Crystals that contain titanium: computed elastic constant C44, elastic constant C12, Young's modulus and Poisson's ratio

For 6 crystals that contain titanium, the elastic constant C44, elastic constant C12, Young's modulus and Poisson's ratio were calculated with PET-OMAD-S+D3(BJ) using UPET, and the results are collected in the following table.

```json
[
  {"crystal": "Ti3Si3N8", "structure": "P-6", "C44 (GPa)": 44.02, "C12 (GPa)": 160.6, "Young's modulus (GPa)": 131, "Poisson's ratio": 0.38},
  {"crystal": "TiRhAs", "structure": "half-Heusler", "C44 (GPa)": 71.13, "C12 (GPa)": 142.1, "Young's modulus (GPa)": 148, "Poisson's ratio": 0.35},
  {"crystal": "TiSiC2", "structure": "P6_3mc", "C44 (GPa)": 49.69, "C12 (GPa)": 110.6, "Young's modulus (GPa)": 200, "Poisson's ratio": 0.32},
  {"crystal": "TiSi3C4", "structure": "R3m", "C44 (GPa)": 40.64, "C12 (GPa)": 114.7, "Young's modulus (GPa)": 234, "Poisson's ratio": 0.31},
  {"crystal": "TiSi3C4", "structure": "P3m1", "C44 (GPa)": 68.34, "C12 (GPa)": 109.9, "Young's modulus (GPa)": 280, "Poisson's ratio": 0.27},
  {"crystal": "BaTiO3", "structure": "cubic perovskite", "C44 (GPa)": 127.99, "C12 (GPa)": 109.0, "Young's modulus (GPa)": 289, "Poisson's ratio": 0.23}
]
```

On the whole, a higher Poisson's ratio goes with a higher elastic constant C12 in this table. Against this trend, TiSiC2 has a higher Poisson's ratio than TiSi3C4 (R3m) (0.32 and 0.31), but an elastic constant C12 that is lower, 110.6 GPa as opposed to 114.7 GPa. The elastic constant C12 spans from 109.0 GPa for BaTiO3 up to 160.6 GPa for Ti3Si3N8.